This table summarises the outward shift of the neighbours and maximum shift of a host atom of 9 point defects in crystals that contain arsenic. Each value comes from a GFN1-xTB calculation run in tblite.

```
crystal      crystal structure                                                      defect  mean outward shift of neighbours (Å)  max. shift of a host atom (Å)
GaIn2As2P                 P3m1                          As-on-P antisite, cell of 24 atoms                                  0.03                           0.04
Al2Ga3As3P2                R3m  As-on-P antisite (next to 3 Al and 1 Ga), cell of 30 atoms                                  0.05                           0.06
Al2Ga3As5                  R3m                  Al vacancy (site 1 of 2), cell of 39 atoms                                 −0.13                           0.21
AlGa5As6                    R3           As-on-Ga antisite (site 1 of 3), cell of 24 atoms                                  0.14                           0.24
In2AsP                   P-4m2                          P-on-In antisite, cell of 32 atoms                                 −0.30                           0.48
Al2In3As4P                 R3m  P-on-As antisite (next to 1 Al and 3 In), cell of 30 atoms                                 −0.06                           0.54
Ga8Sb2As3P3                 Pm                   P vacancy (site 3 of 3), cell of 31 atoms                                 −0.36                           0.65
AlGa4As5                   R3m                  As vacancy (site 4 of 5), cell of 29 atoms                                 −0.25                           0.70
Al8AsP7                   Pmm2                  Al vacancy (site 5 of 6), cell of 31 atoms                                  0.35                           0.78
```

The largest outward shift of the neighbours in the table belongs to the Al vacancy in Al8AsP7, at 0.35 Å, and the smallest to the P vacancy in Ga8Sb2As3P3, at −0.36 Å. Sorting by maximum shift of a host atom does not bring the outward shift of the neighbours into any recognisable order.